Elemental crystals: calculated density and mean nearest-neighbour distance

The table that follows reports the density and mean nearest-neighbour distance of 12 elemental crystals, each calculated with ADP in LAMMPS 22 Jul 2025.

```
crystal    density (g/cm³)  mean nearest-neighbour distance (Å)
Zr (fcc)             6.478                                 3.21
Cr (bcc)             7.229                                 2.49
Nb (Fddd)            8.684                                 2.76
Nb (bcc)             8.704                                 2.84
Ni (hcp)             8.902                                 2.48
Nb (fcc)             8.920                                 2.90
Cu (fcc)             8.935                                 2.56
Ni (fcc)             8.939                                 2.49
Cu (hcp)             8.961                                 2.55
Ni (bcc)             9.184                                 2.40
Ta (fcc)            15.705                                 3.00
Ta (bcc)            16.662                                 2.86
```

Within this table, the mean nearest-neighbour distance and the density show no clear relation to each other. With an almost equal mean nearest-neighbour distance, 2.84 Å for Nb (bcc) and 2.86 Å for Ta (bcc), the two crystals still differ clearly in their density: 8.704 g/cm³ against 16.662 g/cm³.